**Degree of spin polarisation near the Fermi level and maximum atomic spin moment of crystals that contain ruthenium**

The table lists the degree of spin polarisation near the Fermi level and maximum atomic spin moment of 8 crystals that contain ruthenium, calculated with r2SCAN+rVV10 in VASP 6.6.1. Relaxation of the structures was done first, with PBEsol. No calculation lies behind the mean atomic mass. The formula fixes it.

| crystal | degree of spin polarisation (%) | mean atomic mass (u) | max. spin moment of an atom (μB) |
|---|---|---|---|
| LaScRuBiO6 (R3) | 100 | 59.0 | 0.8 |
| SrRu2PbO6 (I-42m) | 73 | 59.3 | 1.4 |
| Co3RuSi3Ge (R3) | 56 | 54.3 | 0.5 |
| RuWO5 (I4mm) | 40 | 52.1 | 1.0 |
| Co2Cu2Ru (I4/mmm) | 32 | 69.2 | 1.8 |
| CoRu (P3m1) | 22 | 80.0 | 2.0 |
| TiRuCN (P4/mmm) | 19 | 43.7 | 0.4 |
| GdRu2Si2 (I4/mmm) | 10 | 83.1 | 6.8 |

Mean atomic mass and maximum atomic spin moment tend to rise together in this table. LaScRuBiO6 goes against this: its mean atomic mass is higher than that of RuWO5 (59.0 u against 52.1 u), yet its maximum atomic spin moment is smaller (0.8 μB against 1.0 μB). The largest maximum atomic spin moment in the table belongs to GdRu2Si2 (6.8 μB), the smallest to TiRuCN (0.4 μB).